**Computed maximum gap near the Fermi level, defect formation energy and outward shift of the neighbours for a set of selenium vacancies**

The table below lists the maximum gap near the Fermi level, defect formation energy and outward shift of the neighbours of 16 selenium vacancies, calculated with PBE+D3(BJ) in VASP 6.6.1.

| crystal | crystal structure | defect | max. gap near the Fermi level (eV) | defect formation energy (eV) | mean outward shift of neighbours (Å) |
|---|---|---|---|---|---|
| HfSnSe3S | P3m1 | Se vacancy (site 2 of 3), cell of 23 atoms | 0.35 | 1.46 | 0.0 |
| WSeS | P-3m1 | Se vacancy, cell of 23 atoms | 0.26 | 2.94 | -0.1 |
| ScSbTe2Se | R3m | Se vacancy, cell of 34 atoms | 0.47 | 4.05 | 0.1 |
| Mo4TeSe3S4 | P3m1 | Se vacancy (site 1 of 3), cell of 35 atoms | 0.40 | 2.93 | 0.0 |
| Mo4Se3S5 | P3m1 | Se vacancy (site 1 of 3), cell of 35 atoms | 0.21 | 2.74 | 0.0 |
| HfSe2 | CdI2 type | Se vacancy, −1.5% biaxial strain in the (0001) plane, cell of 26 atoms | 0.49 | 1.44 | 0.3 |
| Al2SeS | P-6m2 | Se vacancy, cell of 31 atoms | 0.82 | 3.06 | -0.3 |
| WMoSe4 | P-6m2 | Se vacancy (next to 3 W), −1.6% biaxial strain in the (0001) plane, cell of 23 atoms | 0.67 | 2.92 | -0.1 |
| ZrHf2Se2S4 | C2/m | Se vacancy, cell of 26 atoms | 1.01 | 3.25 | 0.3 |
| Mo2Se3S | P-6m2 | Se vacancy (site 1 of 3), cell of 35 atoms | 0.38 | 2.93 | 0.0 |
| W3MoSe8 | P-6m2 | Se vacancy (site 2 of 4), cell of 35 atoms | 0.69 | 3.16 | -0.1 |
| Mo4Se7S | P3m1 | Se vacancy (site 6 of 7), cell of 35 atoms | 0.30 | 3.01 | 0.0 |
| Sb2Se3 | Pnma | Se vacancy (3-fold site), cell of 39 atoms | 0.65 | 1.68 | -0.2 |
| GaInSe2 | P6_3mc | Se vacancy (next to 3 In), cell of 31 atoms | 0.46 | 2.00 | -0.3 |
| GaIn3TeSe3 | P3m1 | Se vacancy (site 1 of 3), cell of 31 atoms | 0.27 | 2.35 | -0.3 |
| ZrSe2 | CdI2 type | Se vacancy, cell of 26 atoms | 0.50 | 1.03 | 0.3 |

The Se vacancy in ZrHf2Se2S4 tops the table for maximum gap near the Fermi level with 1.01 eV, while the Se vacancy in Mo4Se3S5 comes last with 0.21 eV. There is no obvious connection between the defect formation energy and the maximum gap near the Fermi level of these crystals. The Se vacancy in Al2SeS and the Se vacancy in Mo4Se7S have almost the same defect formation energy (3.06 eV and 3.01 eV) but clearly different values of maximum gap near the Fermi level (0.82 eV and 0.30 eV).

The defects are neutral, and their energies are for atoms exchanged with the pure elements.